Calculated minimum direct gaps for crystals that contain aluminium

Below are 6 crystals that contain aluminium. We calculated their minimum direct gaps with LDA, using Elk. We did not relax the structures with the same method. The relaxation was done before, with PBEsol. The column with mean atomic mass is not a result of the calculations. It follows directly from the formula.

```
crystal	minimum direct gap (eV)	mean atomic mass (u)
Al4Sb3As (I-42m)	1.0	68.52
AlIn3N4 (P3m1)	0.3	53.43
TiAl2Ru (F-43m)	0.5	50.73
ScAlInN3 (I4mm)	0.9	38.13
Al2GaN3 (Immm)	2.7	27.62
Al2O3 (R-3)	5.8	20.39
```

The minimum direct gap is largest for Al2O3 (5.8 eV) and smallest for AlIn3N4 (0.3 eV). As a rule, a higher mean atomic mass comes with a smaller minimum direct gap. There may be exceptions. Compare Al4Sb3As (mean atomic mass 68.52 u, minimum direct gap 1.0 eV) with TiAl2Ru (mean atomic mass 50.73 u, minimum direct gap 0.5 eV). Al4Sb3As has the higher mean atomic mass, yet the larger minimum direct gap.